### Oxygen-doped crystals: density of states near the Fermi level and substitution energy

This screening covers 12 oxygen-doped crystals. For each crystal, the density of states near the Fermi level and substitution energy were computed at the PBEsol level using GPAW.

```
crystal   crystal structure                     defect  DOS within 0.4 eV of the Fermi level (states/eV per atom)  substitution energy (eV)
TaN                 WC type  O-doped, cell of 36 atoms                                                       0.08                    -0.354
YSc2N3                P-3m1  O-doped, cell of 24 atoms                                                       0.09                    -3.130
TaNb3N4                  Cm  O-doped, cell of 24 atoms                                                       0.13                    -0.877
TaW3C4                 Pmm2  O-doped, cell of 32 atoms                                                       0.24                    -3.145
Ti2InN3               P-3m1  O-doped, cell of 24 atoms                                                       0.29                    -2.150
ZrN               rock salt  O-doped, cell of 32 atoms                                                       0.31                    -1.425
ZrTaCN               P4/mmm  O-doped, cell of 32 atoms                                                       0.33                    -1.352
NbW2CN2               P-6m2  O-doped, cell of 24 atoms                                                       0.35                     0.064
Nb2PC              P6_3/mmc  O-doped, cell of 32 atoms                                                       0.41                    -1.134
Hf2HC                  R-3m  O-doped, cell of 28 atoms                                                       0.43                    -2.878
Rh6Sn5B2              P-62m  O-doped, cell of 26 atoms                                                       0.46                     1.907
TaNbC2                 Pmm2  O-doped, cell of 32 atoms                                                       0.70                    -4.398
```

Density of states near the Fermi level and substitution energy show no clear relation in this table. The substitution energy of O-doped Rh6Sn5B2 is the highest in this set, at 1.907 eV. At the other end, O-doped TaNbC2 has a substitution energy of -4.398 eV. The defects considered here carry no charge. Atoms removed or added are exchanged with the pure elements.